### Volume per atom and formation energy of crystals of three elements

The 9 crystals of three elements in the table below were treated with revPBE in SIESTA, and their calculated volume per atom and formation energy are listed. Unlike the other columns, the mean atomic mass is obtained from the formula rather than from the calculations.

| crystal | structure | volume per atom (Å³) | formation energy (eV/atom) | mean atomic mass (u) |
|---|---|---|---|---|
| Hf3SiO8 | Immm | 11.7 | -3.028 | 57.63 |
| Ti3NbO8 | C2/m | 11.2 | -2.829 | 30.37 |
| HfWO4 | Cmmm | 12.4 | -2.438 | 71.05 |
| Mg3CdO4 | Pm-3m | 11.3 | -2.212 | 31.17 |
| ZrHfN2 | P-6m2 | 12.1 | -1.769 | 74.43 |
| SnSiO4 | F-43m | 23.7 | -1.623 | 35.13 |
| MgZnS2 | P3m1 | 22.8 | -1.053 | 38.45 |
| Co3NiSi8 | Cmmm | 13.2 | -0.389 | 38.35 |
| Ta3Mo2C5 | Immm | 11.0 | -0.365 | 79.48 |

SnSiO4 shows the largest volume per atom (23.7 Å³) and Ta3Mo2C5 the smallest (11.0 Å³). Within this set, the volume per atom does not vary with the formation energy in any systematic way.